For 8 crystals of space group I-4m2, the minimum direct gap, density and volume per atom were calculated with optB86b-vdW in VASP and are given in the table. The mean atomic mass follows from the chemical formula alone.

| crystal | minimum direct gap (eV) | density (g/cm³) | volume per atom (Å³) | mean atomic mass (u) |
|---|---|---|---|---|
| AlB2N3 | 3.6 | 3.41 | 7.356 | 15.1 |
| Li2MgZrO4 | 3.3 | 4.04 | 9.932 | 24.2 |
| Mg5Se3S2 | 2.8 | 2.82 | 24.870 | 42.3 |
| AlGa2N3 | 2.4 | 5.14 | 11.213 | 34.7 |
| MgScSe2I | 1.8 | 4.00 | 29.380 | 70.8 |
| Zn5Se3S2 | 1.4 | 4.81 | 21.697 | 62.8 |
| Cd5Se3S2 | 0.6 | 5.20 | 27.570 | 86.3 |
| AlIn2N3 | 0.5 | 5.97 | 13.841 | 49.8 |

Among these crystals, the minimum direct gap is largest for AlB2N3 (3.6 eV) and smallest for AlIn2N3 (0.5 eV). Crystals with a higher mean atomic mass tend to have a smaller minimum direct gap. Compared with AlIn2N3, MgScSe2I goes against the tendency. Its mean atomic mass is higher (70.8 u against 49.8 u), but its minimum direct gap is larger (1.8 eV against 0.5 eV).